Let me start with what is in the table: 12 films that contain copper and their mean nearest-neighbour distance, density of states near the Fermi level and work function, each value from an unnamed-code calculation with r2SCAN.

```
crystal,crystal structure,film,mean nearest-neighbour distance (Å),DOS within 0.2 eV of the Fermi level (states/eV per atom),work function (eV)
Th2Cu(101),I4/mcm,6.7 Å,2.879,1.29,3.18
Cu2SeO(110),–,"8 Å, O at the surface",2.031,0.87,5.59
Al4CuPt(11-20),R-3m,4.1 Å,2.430,0.54,4.52
Al4Ni5Cu(101),P4/mmm,11.3 Å,2.418,0.52,4.26
Cu2AgSn(001),Cmcm,4.4 Å,2.632,0.49,4.44
Cu3SbTe4(100),I-42m,15.1 Å,2.564,0.49,5.09
CuAgSn(001),–,"13 Å, Sn at the surface",2.709,0.45,4.53
AlCu(100),C2/m,4.0 Å,2.416,0.42,4.43
YCu2Si2(100),I4/mmm,7.9 Å,2.459,0.38,4.18
Cu4BiAs3S4(001),–,"11 Å, Bi at the surface",2.245,0.36,4.33
CuAu3(311),Cu3Au type,4.8 Å,2.590,0.28,5.06
Cu3Sb(100),Pmmn,6.4 Å,2.550,0.24,4.55
```

Sorting these crystals by work function tells us nothing clear about their density of states near the Fermi level. If we look down the work function column, Cu2SeO(110) has the largest work function, 5.59 eV, while Th2Cu(101) has the smallest work function, 3.18 eV.